**Calculated surface energy and mean nearest-neighbour distance of films with (010) faces that contain carbon**

We calculated the surface energy and mean nearest-neighbour distance of 7 films with (010) faces that contain carbon using PET-MAD-S 1.6 as implemented in UPET, and the results are collected in the following table.

| crystal | crystal structure | film | surface energy (J/m²) | mean nearest-neighbour distance (Å) |
|---|---|---|---|---|
| Zr2NbCN2(010) | Imm2 | 6.8 Å | 1.476 | 2.207 |
| Ta2VC3(010) | Immm | 4.4 Å | 1.815 | 2.139 |
| Zr3CN2(010) | Immm | 9.3 Å | 1.566 | 2.231 |
| TaWC2(010) | C2/m | 7.8 Å | 2.989 | 2.106 |
| Si3Ge3SnC(010) | Cm | 3.8 Å | 0.966 | 2.115 |
| TaNbVC3(010) | Imm2 | 6.6 Å | 1.585 | 2.107 |
| Nb3CN2(010) | Amm2 | 4.6 Å | 3.013 | 2.017 |

Of all entries, Zr3CN2(010) shows the largest mean nearest-neighbour distance, 2.231 Å, and Nb3CN2(010) the smallest, 2.017 Å. The mean nearest-neighbour distance tends to decrease as the surface energy increases, so that crystals whose surface energy is higher mostly show a smaller mean nearest-neighbour distance. Not all pairs follow the trend. For Zr3CN2(010), the surface energy is higher than for Si3Ge3SnC(010) (1.566 J/m² against 0.966 J/m²), while the mean nearest-neighbour distance of Zr3CN2(010) (2.231 Å) is larger than that of Si3Ge3SnC(010) (2.115 Å).